In GPAW, with r2SCAN, the ionisation energy and electron affinity were calculated for 12 sheets that contain tin, and the table reports the results. Before these calculations, all structures were relaxed with PBEsol.

| crystal | ionisation energy (eV) | electron affinity (eV) |
|---|---|---|
| ZnSnCl6 | 8.3 | 4.638 |
| HfSnS4 | 6.9 | 6.198 |
| ZrHfSnS6 | 6.8 | 5.413 |
| SnSeS | 6.4 | 5.262 |
| Hf2Sn2Se5S3 | 6.3 | 5.101 |
| Zr2TiSnSe3S5 | 6.2 | 5.956 |
| GeSnSe4 | 6.0 | 5.533 |
| SnI2 | 6.0 | 3.616 |
| Na2SnH6Se6 | 5.6 | 3.279 |
| SnBi2Te4 | 5.2 | 4.208 |
| SnS | 4.6 | 2.977 |
| Sn2SeS | 4.4 | 3.149 |

At 8.3 eV, the ionisation energy of ZnSnCl6 is the highest in the set. That of Sn2SeS, 4.4 eV, is the lowest. Taken over the whole table, a higher ionisation energy is mostly found together with a larger electron affinity. With an electron affinity of 5.956 eV, Zr2TiSnSe3S5 exceeds ZnSnCl6 (4.638 eV) in this respect, yet the ionisation energy of Zr2TiSnSe3S5, 6.2 eV, is lower than that of ZnSnCl6, 8.3 eV.